Maximum gap near the Fermi level and maximum shift of a host atom for a set of point defects in crystals that contain antimony

We consider 10 point defects in crystals that contain antimony. Their maximum gap near the Fermi level and maximum shift of a host atom, given in the table, are results of PBEsol calculations carried out in the unnamed code.

| crystal | crystal structure | defect | max. gap near the Fermi level (eV) | max. shift of a host atom (Å) |
|---|---|---|---|---|
| Al2GaSb3 | P3m1 | Al vacancy (site 1 of 2), cell of 23 atoms | 0.397 | 0.403 |
| CdSbS2Br | C2/m | Sb vacancy, cell of 29 atoms | 1.217 | 0.773 |
| Al2SbP | P3m1 | Sb-on-P antisite, cell of 36 atoms | 0.325 | 0.223 |
| Bi2Sb2Te5Se | – | Bi vacancy (next to 1 Se and 5 Te), sheet, cell of 19 atoms | 0.515 | 1.881 |
| Sr2Ca2Sb2O | Imm2 | O vacancy, cell of 34 atoms | 0.550 | 0.211 |
| Na2SrCdSb2 | Pmc2_1 | Cd vacancy, cell of 23 atoms | 0.291 | 0.290 |
| Na4Mg4Sb3P | Cm | Na vacancy (site 4 of 4), cell of 47 atoms | 0.509 | 0.347 |
| Zn2BiSbO6 | R-3 | Zn-on-Sb antisite, cell of 40 atoms | 1.555 | 0.235 |
| Al3SbAs2 | P3m1 | As-on-Sb antisite, cell of 54 atoms | 0.741 | 0.138 |
| HfTiCo2Sb2 | R3m | Co vacancy (next to 1 Hf, 4 Sb and 3 Ti), cell of 23 atoms | 0.856 | 0.083 |

The maximum shift of a host atom ranges from 0.083 Å for the Co vacancy in HfTiCo2Sb2 to 1.881 Å for the Bi vacancy in Bi2Sb2Te5Se. For these crystals, knowing the maximum shift of a host atom tells us little about the maximum gap near the Fermi level.